Calculated values of the minimum direct gap and ionisation energy are given below for 9 films that contain sulfur. They were obtained with PBEsol+D3(BJ), using SIESTA. The geometries had been obtained in advance by relaxation with PBE.

| crystal | crystal structure | film | minimum direct gap (eV) | ionisation energy (eV) |
|---|---|---|---|---|
| LaSO(110) | Cmce | 5.4 Å | 2.20 | 3.872 |
| BaAg2SnS4(001) | I222 | 8.3 Å | 1.38 | 5.323 |
| Zn3Se2S(11-20) | P3m1 | 8.0 Å | 2.24 | 5.977 |
| In2SeS2(100) | C2 | 14.8 Å | 0.50 | 5.934 |
| ZnS(11-20) | R3m | 9.6 Å | 2.71 | 6.032 |
| Mg2SeS(11-20) | R3m | 4.1 Å | 3.00 | 6.077 |
| Zn3HgS4(010) | Cm | 9.8 Å | 1.99 | 5.801 |
| Zn5TeSeS3(100) | Imm2 | 8.0 Å | 1.65 | 5.129 |
| MgZn3Se2S2(11-20) | P3m1 | 4.0 Å | 3.23 | 6.285 |

The minimum direct gap tends to be larger where the ionisation energy is higher. An exception is provided by In2SeS2(100) and LaSO(110). The ionisation energy is higher for In2SeS2(100), at 5.934 eV compared with 3.872 eV, yet the minimum direct gap of In2SeS2(100) is smaller, at 0.50 eV compared with 2.20 eV. At one end of the range lies MgZn3Se2S2(11-20), with an ionisation energy of 6.285 eV, and at the other end lies LaSO(110), with an ionisation energy of 3.872 eV.